**Fermi velocity and density of states near the Fermi level calculated for crystals with the fcc structure**

The following table contains Fermi velocity and density of states near the Fermi level for 14 crystals with the fcc structure. The values were calculated with Elk 10.4.9 at the PBEsol level. All crystal structures had first been relaxed with PBE before the values were calculated.

| crystal | mean Fermi velocity (×10⁵ m/s) | DOS within 0.2 eV of the Fermi level (states/eV per atom) |
|---|---|---|
| Pd | 2.8 | 2.244 |
| Pt | 4.1 | 1.890 |
| Ni | 2.8 | 1.721 |
| Fe | 3.7 | 1.633 |
| Rh | 5.9 | 1.380 |
| Ca | 3.8 | 1.314 |
| Mo | 5.4 | 1.274 |
| Ta | 5.5 | 1.238 |
| Co | 3.7 | 1.187 |
| Re | 7.2 | 0.863 |
| Pb | 13.6 | 0.519 |
| Al | 15.0 | 0.389 |
| Cu | 10.7 | 0.311 |
| Au | 13.1 | 0.296 |

Crystals with a higher density of states near the Fermi level tend to have a lower Fermi velocity. This tendency is not followed by Rh and Co. Although Rh has the higher density of states near the Fermi level (1.380 states/eV per atom against 1.187 states/eV per atom), its Fermi velocity is higher (5.9 ×10⁵ m/s against 3.7 ×10⁵ m/s).